## Calculated mean nearest-neighbour distance, minimum direct gap, surface energy and electron affinity for films with (11-20) faces

Unnamed-code calculations at the r2SCAN+D3(BJ)-ATM level provide the mean nearest-neighbour distance, minimum direct gap, surface energy and electron affinity listed here for 8 films with (11-20) faces.

```
crystal	crystal structure	film	mean nearest-neighbour distance (Å)	minimum direct gap (eV)	surface energy (J/m²)	electron affinity (eV)
CsCd4P3(11-20)	R-3m	6.5 Å	2.6899	0.4	0.604	3.75
KBrO3(11-20)	R3m	14.8 Å	1.8883	4.4	0.271	2.34
RbSbF6(11-20)	R-3	11.6 Å	2.0198	6.3	0.184	3.86
MgZn2O3(11-20)	P3m1	6.5 Å	1.8964	2.3	1.397	3.54
GaIn4P5(11-20)	R3m	4.1 Å	2.4269	2.3	0.675	3.56
AlGaInP3(11-20)	P3m1	4.0 Å	2.3199	2.5	0.769	3.61
AlInSbAs(11-20)	P3m1	6.6 Å	2.5345	1.4	0.663	4.28
Ga2SbAs(11-20)	P3m1	6.3 Å	2.4816	1.2	0.630	4.53
```

Mean nearest-neighbour distance and electron affinity tend to rise together here: a larger electron affinity mostly comes with a larger mean nearest-neighbour distance. Against the tendency, RbSbF6(11-20) has a larger electron affinity than GaIn4P5(11-20) (3.86 eV against 3.56 eV) and still a mean nearest-neighbour distance that is smaller, 2.0198 Å against 2.4269 Å. A further exception is Ga2SbAs(11-20): its electron affinity of 4.53 eV is larger than the 3.75 eV of CsCd4P3(11-20), yet its mean nearest-neighbour distance, 2.4816 Å, is smaller than that of CsCd4P3(11-20) (2.6899 Å).